Minimum direct gaps of crystals of four elements

The table below lists the minimum direct gaps of 11 crystals of four elements, as calculated with RPBE in Quantum ESPRESSO 7.5. These calculations start from structures relaxed in a preceding step with PBEsol. The mean atomic mass is not a calculated result. It follows directly from the chemical formula.

| crystal | structure | mean atomic mass (u) | minimum direct gap (eV) |
|---|---|---|---|
| ZrSiGe2O8 | C2 | 33 | 4.695 |
| K2Ca2BrCl5 | Cmmm | 42 | 4.860 |
| Hf2SiGeO8 | I-4 | 49 | 4.929 |
| LiZnAgS2 | I-4m2 | 49 | 1.031 |
| Sc2GaIn3N6 | Cm | 49 | 1.551 |
| BaSrZr2O6 | P4/mmm | 50 | 3.627 |
| Al4SbAs2P | Pmm2 | 51 | 1.030 |
| Tl2S3N2O3 | Pm | 58 | 1.015 |
| Y2AgAuO4 | P-6m2 | 68 | 2.774 |
| Ga4SbAs2P | Pmm2 | 73 | 0.441 |
| Ag2HgGeS4 | I-4 | 77 | 0.517 |

The two properties tend to move in opposite directions: where the minimum direct gap is larger, the mean atomic mass is usually lower. The comparison between Hf2SiGeO8 and ZrSiGe2O8 departs from this pattern, since Hf2SiGeO8 has the larger minimum direct gap, 4.929 eV against 4.695 eV, while its mean atomic mass is higher, 49 u against 33 u. Likewise, BaSrZr2O6 has a larger minimum direct gap than LiZnAgS2 (3.627 eV against 1.031 eV), and still the mean atomic mass of BaSrZr2O6 is higher, with 50 u compared with 49 u.